The table lists the net spin moment per atom, density of states near the Fermi level, degree of spin polarisation near the Fermi level and volume per atom of 7 crystals of space group P4/mmm. All values were calculated with PBE in GPAW 26.7.0.

| crystal | net moment per atom (μB) | DOS within 0.2 eV of the Fermi level (states/eV per atom) | degree of spin polarisation (%) | volume per atom (Å³) |
|---|---|---|---|---|
| Mn2ZnAg | 1.749 | 0.87 | 67 | 15.03 |
| Co7Cu | 1.433 | 1.11 | 73 | 11.10 |
| CdFeCo2 | 1.347 | 0.90 | 54 | 13.34 |
| MnCuHg2 | 0.962 | 0.60 | 50 | 17.60 |
| La2AlFeSe6 | 0.318 | 0.72 | 55 | 23.59 |
| K2FeAuH6 | 0.218 | 0.51 | 80 | 12.54 |
| TiAgPt2 | 0.176 | 1.06 | 52 | 15.95 |

The volume per atom is largest for La2AlFeSe6, with 23.59 Å³. It is smallest for Co7Cu, with 11.10 Å³. The volume per atom tends to fall as the degree of spin polarisation near the Fermi level rises. Some crystals do not follow this. La2AlFeSe6 has a higher degree of spin polarisation near the Fermi level than TiAgPt2, at 55 % against 52 %. Yet its volume per atom is larger, at 23.59 Å³ against 15.95 Å³. CdFeCo2 and La2AlFeSe6 are close in degree of spin polarisation near the Fermi level: 54 % and 55 %. In volume per atom they are far apart: 13.34 Å³ and 23.59 Å³.